The values of minimum direct gap and effective hole mass shown here for 6 crystals of space group Cm come from r2SCAN+D3(BJ)-ATM calculations carried out in the unnamed code. The geometries used here come from an earlier relaxation with PBE+D3(BJ). The column for mean atomic mass is derived from the formula alone and is not a calculated result.

| crystal | minimum direct gap (eV) | hole mass (mₑ) | mean atomic mass (u) |
|---|---|---|---|
| Hf3Se5S | 0.970 | 0.34 | 106.93 |
| Sb4Te3S3 | 0.645 | 0.22 | 96.60 |
| Al2BiBr | 0.425 | 0.35 | 85.71 |
| Mo4TeSe4S3 | 1.220 | 0.92 | 76.96 |
| WMo3Se3S5 | 1.531 | 0.74 | 72.41 |
| Mo3Se2S4 | 1.403 | 0.73 | 63.78 |

Broadly speaking, crystals whose effective hole mass is larger mostly have a lower mean atomic mass. This does not hold for Mo4TeSe4S3 and Mo3Se2S4. The effective hole mass of Mo4TeSe4S3 is larger (0.92 mₑ against 0.73 mₑ), but its mean atomic mass of 76.96 u is higher than the 63.78 u of Mo3Se2S4. Of all the entries, Mo4TeSe4S3 comes out with the largest effective hole mass (0.92 mₑ) and Sb4Te3S3 with the smallest effective hole mass (0.22 mₑ).